## Calculated density and minimum optical phonon frequency for crystals of space group Fm-3m

For 17 crystals of space group Fm-3m, density and minimum optical phonon frequency were calculated with r2SCAN in the unnamed code, and the table gives the results.

```
crystal	density (g/cm³)	min. optical phonon at Γ (cm⁻¹)
ScPb2SbO6	8.44	-137.5
SrSn2PbO6	7.75	-169.3
Ba2SnPbO6	7.74	-164.7
Ba2TaInO6	7.73	68.6
Ba2TaFeO6	7.55	125.8
Sr2HfSnO6	6.91	-159.1
K2TaSbO6	6.31	156.6
ThB12	5.48	249.8
Sr6HfO8	5.31	70.4
KLaTi2O6	5.17	-143.1
Li3Bi	5.07	154.0
Cs2PtBr6	4.95	42.6
Sr6ZrO8	4.74	70.0
Na3Bi	4.20	77.8
GeF3	3.30	-50.6
K2NaAlF6	3.04	64.4
SiF3	2.40	-96.6
```

Across these crystals, minimum optical phonon frequency and density appear unrelated. Split by whether they contain fluorine, the crystals give mean densities of 2.91 g/cm³ for the 3 that do and 6.24 g/cm³ for the others. Of all entries, ScPb2SbO6 has the highest density (8.44 g/cm³) and SiF3 the lowest (2.40 g/cm³). Where the phonon table shows a negative frequency, the frequency is imaginary and the structure is not stable in this form.